The table lists 10 crystals that contain iridium with their formation energy, density of states near the Fermi level and mean nearest-neighbour distance, calculated with PBE in VASP 6.6.1. Values of mean atomic mass follow directly from the chemical formula.

| crystal | structure | formation energy (eV/atom) | mean atomic mass (u) | DOS within 0.2 eV of the Fermi level (states/eV per atom) | mean nearest-neighbour distance (Å) |
|---|---|---|---|---|---|
| ScTaIr6B | F-43m | -0.702 | 154.4 | 0.4 | 2.2484 |
| IrRu | CsCl type | 0.600 | 146.6 | 1.8 | 2.6744 |
| ScTiIr6B | F-43m | -0.736 | 139.7 | 0.3 | 2.2416 |
| Ni2Ir4Ge3 | Amm2 | -0.090 | 122.7 | 0.8 | 2.5087 |
| Hf2CoIr3Si4 | C222 | -0.818 | 110.5 | 0.4 | 2.4474 |
| AlCuIr | Fmmm | -0.082 | 94.2 | 0.5 | 2.5206 |
| Al3IrW | I4mm | -0.318 | 91.4 | 0.7 | 2.6394 |
| Mn6PtIr | P-6m2 | -0.180 | 89.6 | 0.8 | 2.4355 |
| MgIrPb2O6 | Fm-3m | -1.259 | 72.7 | 0.6 | 2.1292 |
| CoIrSi4 | R-3m | -0.464 | 60.6 | 0.4 | 2.3341 |

IrRu has the highest formation energy (0.600 eV/atom) and MgIrPb2O6 the lowest formation energy (-1.259 eV/atom). Crystals with a larger mean nearest-neighbour distance mostly have a higher formation energy as well. Against the tendency, the formation energy of Hf2CoIr3Si4 is lower than that of ScTaIr6B (-0.818 eV/atom against -0.702 eV/atom), although Hf2CoIr3Si4 has the larger mean nearest-neighbour distance (2.4474 Å against 2.2484 Å). A further exception is found for Al3IrW and Ni2Ir4Ge3: Al3IrW has the larger mean nearest-neighbour distance (2.6394 Å against 2.5087 Å), yet its formation energy is lower than that of Ni2Ir4Ge3 (-0.318 eV/atom against -0.090 eV/atom).